### Calculated density and mean nearest-neighbour distance of crystals of space group R-3m that contain oxygen

Below are the density and mean nearest-neighbour distance of 8 crystals of space group R-3m that contain oxygen. These were computed, not measured. We used MACE-MPA-0 as run in MACE 0.3.16. The mean atomic mass came from the formula alone, not from the calculations.

| crystal | density (g/cm³) | mean nearest-neighbour distance (Å) | mean atomic mass (u) |
|---|---|---|---|
| Ca3ZnO4 | 3.98 | 2.3377 | 31.2 |
| KYO2 | 3.99 | 2.4543 | 40.0 |
| MgCuO2 | 5.14 | 2.1208 | 30.0 |
| Al6O | 1.95 | 2.1248 | 25.4 |
| Zr2HfSiO8 | 6.86 | 2.0671 | 43.1 |
| KLaO2 | 4.54 | 2.5824 | 52.5 |
| KScO2 | 3.41 | 2.3144 | 29.0 |
| PdGeO2 | 7.03 | 2.0407 | 52.8 |

Of all the crystals, PdGeO2 reached the highest density: 7.03 g/cm³. Al6O had the lowest density: 1.95 g/cm³. A higher density generally went with a higher mean atomic mass. This was a tendency, not a strict rule. Compare MgCuO2 with KYO2. The density of MgCuO2 was 5.14 g/cm³, that of KYO2 was 3.99 g/cm³. The mean atomic mass came to 30.0 u and 40.0 u. So the mean atomic mass of MgCuO2 was lower, against the tendency. More room per atom made KYO2 the less dense crystal. Its volume per atom was 16.6 Å³, against 9.7 Å³ for MgCuO2. The heavier atoms of KYO2 did not outweigh this. Density is mean atomic mass over volume per atom. Down one group of the periodic table, the density went up step by step: KScO2 3.41 g/cm³, KYO2 3.99 g/cm³, KLaO2 4.54 g/cm³.